### Table of transverse speed of sound, density, minimum optical phonon frequency and Young's modulus for crystals of space group R-3m that contain carbon

The table lists the transverse speed of sound, density, minimum optical phonon frequency and Young's modulus of 14 crystals of space group R-3m that contain carbon, calculated with SevenNet-l3i5 in SevenNet.

```
crystal   transverse speed of sound (km/s)  density (g/cm³)  min. optical phonon at Γ (cm⁻¹)  Young's modulus (GPa)
Nb2CO                                1.949             7.66                              109                   82.1
Ta5Al2C3                             2.546            11.92                               40                  204.6
Hf8C5                                2.645            12.24                              105                  219.4
Hf5Al2C3                             2.686            10.19                               38                  187.9
Hf5CN4                               3.067            13.44                               66                  325.8
Zr2CO                                3.408             6.77                              146                  208.6
Nb5Al2C3                             3.481             6.51                               53                  207.2
TaCrC2                               3.501            10.79                               81                  347.2
Zr5Al2C3                             3.670             5.44                               53                  184.9
Nb5C2N3                              3.722             7.85                               79                  287.9
Hf4TiC5                              3.934            11.28                               78                  422.4
TiSnC2                               4.252             6.74                               89                  309.9
Zr2V2C3N                             4.654             6.35                               98                  348.5
Nb2BC                                4.662             7.26                              187                  400.4
```

Nb2BC has the highest transverse speed of sound in the set, 4.662 km/s, while Nb2CO has the lowest transverse speed of sound, 1.949 km/s. In general, the transverse speed of sound is higher where the Young's modulus is higher.

Hf8C5 has a higher Young's modulus than Zr5Al2C3, 219.4 GPa against 184.9 GPa. Its transverse speed of sound is nevertheless lower, 2.645 km/s against 3.670 km/s. A similar Young's modulus does not imply a similar transverse speed of sound: TaCrC2 and Zr2V2C3N have Young's moduli of 347.2 GPa and 348.5 GPa but transverse speeds of sound of 3.501 km/s and 4.654 km/s.